# Computed values for crystals that contain yttrium: maximum atomic spin moment, volume per atom and formation energy

For 18 crystals that contain yttrium, the maximum atomic spin moment, volume per atom and formation energy were calculated with PBE using VASP, and the results are collected in the following table. Whether all of these crystals can be prepared is not something calculations of this kind can show. Some of them have so far been described only in theory.

| crystal | structure | max. spin moment of an atom (μB) | volume per atom (Å³) | formation energy (eV/atom) |
|---|---|---|---|---|
| Y12Cr6In | R-3 | 2.55 | 26.3 | 0.191 |
| YMn4Ni | Cmcm | 3.50 | 15.9 | 0.168 |
| Y3Fe3Co10C2 | P6/mmm | 2.46 | 12.8 | −0.144 |
| YCo4C | P6/mmm | 1.64 | 12.1 | −0.162 |
| Y8Fe5B12 | Imm2 | 2.11 | 13.8 | −0.203 |
| Y5GaFe2Co3 | Cmcm | 1.62 | 19.7 | −0.228 |
| YV4Si2 | P4_2/mnm | 0.00 | 15.9 | −0.398 |
| YNiSnSb | I-42d | 0.00 | 23.9 | −0.431 |
| Y2Mn3CuGe4 | Pmm2 | 2.98 | 17.1 | −0.465 |
| YV2Fe4Si6 | Cmcm | 1.60 | 13.4 | −0.472 |
| Y2Ga9Ni3 | Cmcm | 0.00 | 16.2 | −0.498 |
| Y3Ga2Ni6 | Im-3m | 0.00 | 16.0 | −0.548 |
| YAl2GaNi | Pnma | 0.00 | 17.5 | −0.591 |
| Y2V2Al7Rh3 | Cmcm | 1.09 | 16.7 | −0.629 |
| Y3Ga8CoRh2 | Immm | 0.57 | 18.1 | −0.630 |
| Y4Co9Si5 | R-3m | 0.00 | 14.2 | −0.639 |
| YAl3Ni2 | P6/mmm | 0.00 | 15.9 | −0.664 |
| YFe4P2 | P4_2/mnm | 0.94 | 12.7 | −0.701 |

In general, the maximum atomic spin moment is larger where the formation energy is higher, with some exceptions. Not every pair follows this rule. With −0.398 eV/atom against −0.629 eV/atom, YV4Si2 has a higher formation energy than Y2V2Al7Rh3, but its maximum atomic spin moment is smaller: 0.00 μB compared with 1.09 μB. Likewise, YNiSnSb has a higher formation energy than YFe4P2 (−0.431 eV/atom and −0.701 eV/atom, respectively), and yet its maximum atomic spin moment is smaller, with 0.00 μB compared with 0.94 μB.